Calculated values of formation energy and mean nearest-neighbour distance follow for 12 crystals that contain arsenic. Method: PET-OMAD-S. Program: UPET. Note on the mass column: it is taken from the formula and was not calculated.

| crystal | structure | formation energy (eV/atom) | mean nearest-neighbour distance (Å) | mean atomic mass (u) |
|---|---|---|---|---|
| B4AsN3 | Pmm2 | −0.529 | 1.646 | 20.0 |
| Al3GaAs2P2 | Fmm2 | −0.456 | 2.395 | 45.3 |
| Al5GaAs6 | Pmm2 | −0.409 | 2.458 | 54.5 |
| Al3In3AsP5 | P1 | −0.360 | 2.413 | 54.6 |
| In4AsN3 | Pmm2 | 0.058 | 2.226 | 72.0 |
| Cu3AsSe4 | P-43m | −0.123 | 2.374 | 72.7 |
| In4AsP3 | Amm2 | −0.198 | 2.556 | 78.4 |
| Ga2InAs3 | Imm2 | −0.264 | 2.480 | 79.8 |
| AlIn2SbAs2 | Imm2 | −0.182 | 2.597 | 88.0 |
| CdAs | NiAs type | 0.162 | 2.816 | 93.7 |
| CdHgAsBr | R3m | −0.211 | 2.633 | 117.0 |
| Au10SbAs | R32 | 0.069 | 2.885 | 180.5 |

The formation energy of CdAs is the highest in the set (0.162 eV/atom). The formation energy of B4AsN3 is the lowest (−0.529 eV/atom). Sorting by formation energy roughly sorts by mean atomic mass too. A higher formation energy mostly means a higher mean atomic mass. In4AsN3 and CdHgAsBr do not fit. With 0.058 eV/atom against −0.211 eV/atom, In4AsN3 has the higher formation energy. Its mean atomic mass, 72.0 u, is nonetheless lower than that of CdHgAsBr, 117.0 u. For crystals that contain gallium (3 of them), the average formation energy is −0.376 eV/atom. For the others it is −0.146 eV/atom. These calculations do not show whether all of these crystals can be made. Some exist only on paper.